We calculated effective electron mass and minimum direct gap for 10 crystals that contain oxygen with PBEsol+U in Quantum ESPRESSO, and the results are collected in the table below. The geometries were taken as relaxed with PBE, a different method from the one used for these results. The mean atomic mass in the table is not a calculated result. It follows directly from the formula.

| crystal | electron mass (mₑ) | minimum direct gap (eV) | mean atomic mass (u) |
|---|---|---|---|
| HfTiPb2O6 (P4mm) | 0.32 | 2.753 | 73.7 |
| ZrHfPb2O6 (P4mm) | 0.33 | 2.598 | 78.0 |
| ZrTiPb2O6 (Pmm2) | 0.33 | 2.722 | 64.9 |
| HfTiPb2O6 (Imm2) | 0.33 | 2.849 | 73.7 |
| ZrTiPb2O6 (Imm2) | 0.34 | 2.857 | 64.9 |
| GaInCu2O4 (P-3m1) | 0.35 | 1.435 | 47.0 |
| Ba2SrZr3O9 (P4/mmm) | 0.50 | 3.399 | 52.0 |
| BaSrZr2O6 (Amm2) | 0.53 | 3.468 | 50.3 |
| ZrTiPb2O6 (P4mm) | 1.04 | 2.797 | 64.9 |
| NaLiCo2O4 (P2/m) | 1.57 | 2.155 | 26.5 |

Sorting by mean atomic mass mostly sorts by effective electron mass in reverse: crystals with a higher mean atomic mass generally show a smaller effective electron mass. ZrTiPb2O6 (P4mm) and GaInCu2O4 are a case where it does not hold. ZrTiPb2O6 (P4mm) has 64.9 u for mean atomic mass and GaInCu2O4 has 47.0 u, yet the effective electron mass of ZrTiPb2O6 (P4mm) is larger, at 1.04 mₑ against 0.35 mₑ.